# Mean nearest-neighbour distance and band gap of films that contain sodium

Below you'll find 13 films that contain sodium with their mean nearest-neighbour distance and band gap. These are calculated values. The method was PBEsol, run in the unnamed code.

| crystal | crystal structure | film | mean nearest-neighbour distance (Å) | band gap (eV) |
|---|---|---|---|---|
| Na2Li3Br5(001) | – | 14 Å, Na at the surface | 2.70 | 4.7 |
| Na3I2Br(11-20) | P-6m2 | 4.3 Å | 2.92 | 4.1 |
| Na2Be2O3(001) | P2_1/c | 9.8 Å | 1.78 | 3.1 |
| Na3LiAgBr2Cl3(100) | Imm2 | 4.0 Å | 2.54 | 3.0 |
| KNa2SbS4(001) | I-42m | 11.7 Å | 2.58 | 2.2 |
| Na2Ag3Cl5(010) | C2/m | 5.9 Å | 2.57 | 2.0 |
| NaLiAl2Se4(100) | C222_1 | 9.1 Å | 2.48 | 1.2 |
| NaBiO3(11-20) | R-3 | 8.4 Å | 2.12 | 1.0 |
| NaLiGa8(010) | C2/m | 4.2 Å | 2.61 | 0.0 |
| Na3Bi(110) | Fm-3m | 16.1 Å | 3.20 | 0.0 |
| Na2MnN2(11-20) | P-3m1 | 4.5 Å | 1.98 | 0.0 |
| Na11Au4Bi5(110) | – | 13 Å, Au at the surface | 3.02 | 0.0 |
| Na2LaSn(100) | – | 10 Å, La at the surface | 3.20 | 0.0 |

Knowing the mean nearest-neighbour distance of a crystal here tells you little about its band gap. The 3 crystals that contain bromine have a mean band gap of 3.9 eV. The others average 1.0 eV.